We calculated the mean nearest-neighbour distances of 9 crystals of space group C2/m with LDA. The runs were done in CP2K. The table shows the results. Mean atomic mass is fixed by the formula. It is not an output of the calculations.

| crystal | mean nearest-neighbour distance (Å) | mean atomic mass (u) |
|---|---|---|
| ScGaN2 | 2.119 | 35.7 |
| Sb4N3F3 | 2.188 | 58.6 |
| ZnSe3N | 2.015 | 63.3 |
| NaIn3Ag2S6 | 2.606 | 64.6 |
| Se | 2.697 | 79.0 |
| SbAsTe3 | 2.898 | 115.9 |
| BiSbTe2Se | 2.988 | 133.0 |
| Pb7TeSe6 | 3.006 | 146.6 |
| Bi2Te2Se | 2.882 | 150.4 |

The mean atomic mass and the mean nearest-neighbour distance tend to rise together. A higher mean atomic mass mostly goes with a larger mean nearest-neighbour distance. Compare Bi2Te2Se and BiSbTe2Se. Bi2Te2Se has a higher mean atomic mass, 150.4 u against 133.0 u. Yet its mean nearest-neighbour distance is smaller, 2.882 Å against 2.988 Å. The mean nearest-neighbour distance is largest for Pb7TeSe6 (3.006 Å) and smallest for ZnSe3N (2.015 Å).